**Table of net spin moment per atom and mean nearest-neighbour distance for films that contain nickel**

This table gives the net spin moment per atom and mean nearest-neighbour distance for 9 films that contain nickel. The values come from calculations with LDA, done in Quantum ESPRESSO 7.5.

```
crystal,crystal structure,film,net moment per atom (μB),mean nearest-neighbour distance (Å)
NiPd(11-20),R-3m,6.6 Å,0.52,2.46
CoNi2CuPt2(001),–,"12 Å, Co at the surface",0.55,2.48
Ni6Pt(100),C2/m,9.9 Å,0.61,2.40
CoNi2Pd3(100),C2/m,6.4 Å,0.74,2.49
Al2Fe4Ni3(10-10),–,"10 Å, Al at the surface",1.06,2.35
FeNi3(111),Cu3Au type,4.0 Å,1.15,2.36
Fe4Ni3Ru2(10-10),–,"10 Å, Ru at the surface",1.18,2.35
Fe2Ni(10-10),–,"10 Å, Fe at the surface",1.85,2.31
MnFe2Ni(110),P4/mmm,3.4 Å,2.22,2.39
```

Of all crystals in the table, MnFe2Ni(110) has the largest net spin moment per atom, at 2.22 μB. The smallest net spin moment per atom belongs to NiPd(11-20), at 0.52 μB. The table shows an inverse link. A larger mean nearest-neighbour distance mostly comes with a smaller net spin moment per atom.

The tendency fails for MnFe2Ni(110) and Al2Fe4Ni3(10-10). Of the two, MnFe2Ni(110) has the larger mean nearest-neighbour distance, with 2.39 Å against 2.35 Å. But the net spin moment per atom of MnFe2Ni(110) is larger: 2.22 μB against 1.06 μB. If only the 5 crystals that contain iron are counted, the mean net spin moment per atom is 1.49 μB. The other crystals give a mean of 0.60 μB.